## Crystals that contain nickel: maximum atomic spin moment and density of states near the Fermi level

For 9 crystals that contain nickel, the maximum atomic spin moment and density of states near the Fermi level were calculated at the vdW-DF-cx level in SIESTA. The results are tabulated below. The geometries used were taken from prior relaxations with PBEsol.

```
crystal     structure  max. spin moment of an atom (μB)  DOS within 0.2 eV of the Fermi level (states/eV per atom)
NiPt          WC type                               0.8                                                        1.7
Ni5Pd            P2/m                               0.7                                                        1.7
CoNiCuRu        F-43m                               1.8                                                        1.5
CoNiRu           Pmm2                               1.5                                                        1.3
Fe2NiRu2         I4mm                               2.6                                                        1.3
Co2NiRh          P3m1                               1.7                                                        1.2
Fe4Co2NiPt       Cmmm                               2.6                                                        1.1
AlCoNiCu         P4mm                               1.5                                                        1.0
Fe2NiPt          R-3m                               2.7                                                        0.9
```

- Crystals with a higher density of states near the Fermi level generally had a smaller maximum atomic spin moment.
- Fe2NiRu2 and AlCoNiCu went against this trend. Fe2NiRu2 had the higher density of states near the Fermi level of the two (1.3 states/eV per atom against 1.0 states/eV per atom), yet its maximum atomic spin moment was larger: 2.6 μB against 1.5 μB.
- Averaged over the 3 crystals that contain iron, the maximum atomic spin moment was 2.6 μB. For the rest it was 1.3 μB.